A table of electronic permittivity, static permittivity, maximum zone-centre phonon frequency without LO shift and minimum optical phonon frequency for crystals that contain fluorine

For 8 crystals that contain fluorine, the electronic permittivity, static permittivity, maximum zone-centre phonon frequency without LO shift and minimum optical phonon frequency were calculated with PBE using the unnamed plane-wave code, and the results are collected in the following table.

```json
[
  {"crystal": "PbF2", "structure": "Pnma", "electronic relative permittivity": 3.486, "static relative permittivity": 41.4, "max. phonon at Γ, no LO shift (cm⁻¹)": 336.7, "min. optical phonon at Γ (cm⁻¹)": 24.5},
  {"crystal": "SnF2", "structure": "P4_12_12", "electronic relative permittivity": 3.211, "static relative permittivity": 14.2, "max. phonon at Γ, no LO shift (cm⁻¹)": 414.2, "min. optical phonon at Γ (cm⁻¹)": 31.3},
  {"crystal": "ZnF2", "structure": "P4_2/mnm", "electronic relative permittivity": 2.567, "static relative permittivity": 8.6, "max. phonon at Γ, no LO shift (cm⁻¹)": 480.1, "min. optical phonon at Γ (cm⁻¹)": 71.4},
  {"crystal": "ZnF2", "structure": "rutile", "electronic relative permittivity": 2.567, "static relative permittivity": 8.6, "max. phonon at Γ, no LO shift (cm⁻¹)": 480.2, "min. optical phonon at Γ (cm⁻¹)": 71.3},
  {"crystal": "Li2BiAsF12", "structure": "P-1", "electronic relative permittivity": 2.148, "static relative permittivity": 7.2, "max. phonon at Γ, no LO shift (cm⁻¹)": 653.9, "min. optical phonon at Γ (cm⁻¹)": 46.2},
  {"crystal": "AlF3", "structure": "R-3c", "electronic relative permittivity": 1.946, "static relative permittivity": 5.1, "max. phonon at Γ, no LO shift (cm⁻¹)": 678.5, "min. optical phonon at Γ (cm⁻¹)": 67.7},
  {"crystal": "KCaCO3F", "structure": "P-6m2", "electronic relative permittivity": 2.397, "static relative permittivity": 9.0, "max. phonon at Γ, no LO shift (cm⁻¹)": 1428.0, "min. optical phonon at Γ (cm⁻¹)": 74.5},
  {"crystal": "NaHF2", "structure": "R-3m", "electronic relative permittivity": 1.706, "static relative permittivity": 5.5, "max. phonon at Γ, no LO shift (cm⁻¹)": 1474.8, "min. optical phonon at Γ (cm⁻¹)": 145.7}
]
```

The minimum optical phonon frequency spans from 24.5 cm⁻¹ for PbF2 up to 145.7 cm⁻¹ for NaHF2. Where the maximum zone-centre phonon frequency without LO shift is higher, the minimum optical phonon frequency is mostly higher too. Against this trend, Li2BiAsF12 has a higher maximum zone-centre phonon frequency without LO shift than ZnF2 (P4_2/mnm) (653.9 cm⁻¹ and 480.1 cm⁻¹), but a minimum optical phonon frequency that is lower, 46.2 cm⁻¹ as opposed to 71.4 cm⁻¹.